# Minimum direct gap and volume per atom of crystals of space group C222_1

For 6 crystals of space group C222_1, the minimum direct gap and volume per atom were obtained from PBE calculations carried out with Quantum ESPRESSO, and the results are collected in the following table. Volumes calculated with PBE tend to be slightly larger than measured ones, so the densities are slightly too low. Calculations of this kind do not show whether all of these crystals can be made, and some of them exist only on paper.

\begin{tabular}{lrr}
\hline
crystal & minimum direct gap (eV) & volume per atom (Å³) \\
\hline
AlGaBN3 & 3.47 & 9.182 \\
GaPO4 & 4.42 & 14.853 \\
SiO2 & 5.57 & 15.641 \\
AlGaBP3 & 1.40 & 17.304 \\
AlGaBAs3 & 1.14 & 19.944 \\
AlGaBSb3 & 0.51 & 25.519 \\
\hline
\end{tabular}

A larger volume per atom is usually accompanied by a smaller minimum direct gap in this table. Not every crystal fits. SiO2 has a larger volume per atom than AlGaBN3 (15.641 Å³ against 9.182 Å³), but a larger minimum direct gap (5.57 eV against 3.47 eV). Of all the entries, AlGaBSb3 shows the largest volume per atom (25.519 Å³) and AlGaBN3 the smallest (9.182 Å³).